### Table of surface energy and mean nearest-neighbour distance for films with (110) faces

The table below covers 9 films with (110) faces. Its columns give the surface energy and mean nearest-neighbour distance. None of these values was measured. They come from PET-OMAD-S+D3(BJ) calculations in UPET.

```
crystal       crystal structure    film  surface energy (J/m²)  mean nearest-neighbour distance (Å)
AlN(110)            zinc blende   7.8 Å                    2.8                                1.838
HfO2(110)                Pca2_1  10.9 Å                    2.1                                2.028
InN(110)            zinc blende   7.1 Å                    1.8                                2.098
AgGaS2(110)               I-42d   6.0 Å                    0.7                                2.272
ZnSnAs2(110)              I-42d   6.2 Å                    0.9                                2.467
NbAs2(110)                 C2/m  12.4 Å                    2.1                                2.569
AgCl(110)             rock salt   9.6 Å                    0.7                                2.649
MgCdTe2(110)              I-42d  11.4 Å                    0.5                                2.737
BaTe(110)             rock salt  14.7 Å                    0.7                                3.361
```

In most cases a larger mean nearest-neighbour distance goes with a lower surface energy. The tendency does not always hold. For NbAs2(110) the mean nearest-neighbour distance is 2.569 Å, for AgGaS2(110) it is 2.272 Å. The surface energy of NbAs2(110) is 2.1 J/m², which is higher than the 0.7 J/m² of AgGaS2(110). The highest surface energy belongs to AlN(110) (2.8 J/m²). The lowest surface energy belongs to MgCdTe2(110) (0.5 J/m²).